### Table of formation energy, elastic constant C12 and volume per atom for crystals of four elements

We calculate the formation energy, elastic constant C12 and volume per atom of 18 crystals of four elements with MACE-MPA-0, using MACE 0.3.16, and collect the results in the table below. The mean atomic mass is not a result of the calculations. It follows directly from the formula.

<table>
<tr><th>crystal</th><th>structure</th><th>mean atomic mass (u)</th><th>formation energy (eV/atom)</th><th>C12 (GPa)</th><th>volume per atom (Å³)</th></tr>
<tr><td>ZrHf2NbO8</td><td>R3m</td><td>55.76</td><td>-3.315</td><td>167.09</td><td>10.938</td></tr>
<tr><td>CaAl2PbO6</td><td>P4/mmm</td><td>39.72</td><td>-2.362</td><td>93.81</td><td>11.044</td></tr>
<tr><td>Lu2ScAlO6</td><td>R3</td><td>51.79</td><td>-3.537</td><td>145.40</td><td>11.884</td></tr>
<tr><td>NbCrSiC</td><td>R3m</td><td>46.25</td><td>-0.280</td><td>117.41</td><td>12.453</td></tr>
<tr><td>CaLa2SiO6</td><td>R-3</td><td>44.20</td><td>-3.281</td><td>89.79</td><td>12.581</td></tr>
<tr><td>ZrTi2Pb3O9</td><td>P-3m1</td><td>63.50</td><td>-2.476</td><td>88.99</td><td>13.486</td></tr>
<tr><td>LaYRu6B4</td><td>P6/mmm</td><td>73.12</td><td>-0.429</td><td>148.90</td><td>13.679</td></tr>
<tr><td>BaTiAl2O6</td><td>R-3</td><td>33.52</td><td>-3.125</td><td>78.67</td><td>13.965</td></tr>
<tr><td>KLaZr2O6</td><td>Fm-3m</td><td>45.64</td><td>-3.188</td><td>82.53</td><td>14.528</td></tr>
<tr><td>Ca2CuBiO4</td><td>P4/mmm</td><td>52.08</td><td>-1.706</td><td>107.84</td><td>14.715</td></tr>
<tr><td>Zr3Sn2Pb5O15</td><td>R3m</td><td>71.48</td><td>-2.172</td><td>86.43</td><td>14.960</td></tr>
<tr><td>FeNi4CuS8</td><td>F-43m</td><td>43.62</td><td>-0.333</td><td>74.67</td><td>15.170</td></tr>
<tr><td>Ba4Zr5PbO15</td><td>P4/mmm</td><td>58.10</td><td>-3.212</td><td>86.90</td><td>15.321</td></tr>
<tr><td>Ti2GaCuSe6</td><td>R3</td><td>70.28</td><td>-0.712</td><td>20.18</td><td>21.100</td></tr>
<tr><td>LiLaAu4Ge4</td><td>P4mm</td><td>122.42</td><td>-0.362</td><td>47.14</td><td>21.343</td></tr>
<tr><td>AlGa2AsP2</td><td>I-4m2</td><td>50.55</td><td>-0.468</td><td>35.98</td><td>21.715</td></tr>
<tr><td>Ba3CaRu2S9</td><td>P-3m1</td><td>62.85</td><td>-1.002</td><td>48.73</td><td>24.363</td></tr>
<tr><td>BaInAuAs2</td><td>P3m1</td><td>119.79</td><td>-0.585</td><td>34.02</td><td>28.510</td></tr>
</table>

As the volume per atom rises, the elastic constant C12 tends to fall. Compare LaYRu6B4 and CaAl2PbO6: the volume per atom is 13.679 Å³ for LaYRu6B4 and 11.044 Å³ for CaAl2PbO6, while the elastic constant C12 is 148.90 GPa and 93.81 GPa. So LaYRu6B4 has the larger volume per atom but a higher elastic constant C12.